The table below gives the minimum direct gaps of 11 crystals that contain germanium, calculated with rSCAN in VASP 6.6.1. Before these calculations, the crystal structures were relaxed with PBEsol. Mean atomic masses are taken from the formulae and do not come from the calculations.

| crystal | structure | minimum direct gap (eV) | mean atomic mass (u) |
|---|---|---|---|
| Si3Ge3N8 | P-6 | 3.807 | 29.6 |
| Na2MgGeO4 | C2/m | 3.480 | 25.9 |
| Ge3N4 | I-43d | 2.305 | 39.1 |
| SiGeSn2O8 | C2 | 3.229 | 38.8 |
| K2Ge2Br3Cl3 | P-4m2 | 0.505 | 57.0 |
| Ga4GeO8 | C2/m | 2.945 | 36.9 |
| WGeO5 | I4mm | 2.640 | 48.1 |
| Cs2Ge2Br3Cl3 | P-4m2 | 0.667 | 75.7 |
| Ge3Sn3N8 | P-6 | 1.199 | 49.0 |
| MgGeN2 | R3m | 0.571 | 31.2 |
| TiGe2SnO6 | P4/mmm | 2.305 | 40.8 |

Of the crystals listed, Si3Ge3N8 has the largest minimum direct gap (3.807 eV) and K2Ge2Br3Cl3 the smallest minimum direct gap (0.505 eV). The mean atomic masses and minimum direct gaps broadly run in opposite directions: crystals with a higher mean atomic mass mostly show a smaller minimum direct gap. One departure from the tendency involves WGeO5 and MgGeN2. Although WGeO5 has the higher mean atomic mass of the two, at 48.1 u against 31.2 u, its minimum direct gap of 2.640 eV is larger than the 0.571 eV of MgGeN2.